### Overview of density, mean nearest-neighbour distance and density of states near the Fermi level in crystals of space group Cm

This table lists the density, mean nearest-neighbour distance and density of states near the Fermi level of 11 crystals of space group Cm, as calculated with r2SCAN in VASP.

```
crystal    density (g/cm³)  mean nearest-neighbour distance (Å)  DOS within 0.2 eV of the Fermi level (states/eV per atom)
InAlSb2                6.3                                2.847                                                        0.4
Ge3Sn2                 5.5                                2.535                                                        0.0
Al5Cu3Ag2              5.9                                2.497                                                        0.2
GaAgTeSe               6.8                                2.624                                                        0.4
TaNb3AsP3              8.0                                2.545                                                        0.1
Al3Cu3Ru4              8.6                                2.554                                                        0.9
Si3Sn6Pb               5.4                                2.593                                                        0.0
Ta2W2Mo               16.5                                2.755                                                        0.5
Si2Ge2SnC              4.9                                2.139                                                        0.1
SiSn3Pb2               6.4                                2.723                                                        0.1
ZrCu                   7.4                                2.631                                                        0.9
```

Density ranges from 4.9 g/cm³ for Si2Ge2SnC to 16.5 g/cm³ for Ta2W2Mo. As a rule, a higher density goes with a higher density of states near the Fermi level in this table, though not in every case. Against the tendency, TaNb3AsP3 has a higher density than InAlSb2 (8.0 g/cm³ against 6.3 g/cm³) and still a density of states near the Fermi level that is lower, 0.1 states/eV per atom against 0.4 states/eV per atom. A further exception is Ge3Sn2: its density of 5.5 g/cm³ is higher than the 4.9 g/cm³ of Si2Ge2SnC, yet its density of states near the Fermi level, 0.0 states/eV per atom, is lower than that of Si2Ge2SnC (0.1 states/eV per atom). Of the crystals in the table, 4 contain tin. Their mean density is 5.6 g/cm³, while the remaining ones average 8.5 g/cm³.